### Tellurium interstitials: defect formation energy and maximum shift of a host atom

We report calculated defect formation energy and maximum shift of a host atom for 14 tellurium interstitials. Calculations used MACE-MPA-0 in MACE.

```
crystal    crystal structure                                                                     defect  defect formation energy (eV)  max. shift of a host atom (Å)
LiGaTe2                P-4m2                                          Te interstitial, cell of 33 atoms                         1.030                          1.425
Ge2TeS                    Cm                                          Te interstitial, cell of 37 atoms                         1.169                          1.021
GeSb2Te4                R-3m                                          Te interstitial, cell of 29 atoms                         1.199                          1.032
GeSb4Te7               P-3m1                                          Te interstitial, cell of 37 atoms                         1.268                          1.001
Na2Te           antifluorite                                          Te interstitial, cell of 25 atoms                         1.317                          1.083
Cd2TeSe                P-4m2                                          Te interstitial, cell of 33 atoms                         1.399                          1.436
Mg3CdTe4               P-43m                                          Te interstitial, cell of 33 atoms                         1.604                          1.430
ZnCdTe2                  R3m  Te interstitial, −3% biaxial strain in the (0001) plane, cell of 29 atoms                         1.820                          1.984
Zn2TeSe                 P3m1                                          Te interstitial, cell of 37 atoms                         2.119                          1.359
ZnTe             zinc blende                                          Te interstitial, cell of 33 atoms                         2.507                          1.361
PbTe               rock salt                                          Te interstitial, cell of 33 atoms                         2.886                          1.361
Bi2TeO2               I4/mmm                                          Te interstitial, cell of 26 atoms                         3.078                          0.783
ReMoTe2S2               Imm2                                          Te interstitial, cell of 25 atoms                         3.272                          1.157
MgTe               NiAs type                                          Te interstitial, cell of 49 atoms                         4.004                          1.309
```

No clear relation between defect formation energy and maximum shift of a host atom is apparent in this set. Defect energies are computed for neutral defects, using the pure elements as the reference for exchanged atoms.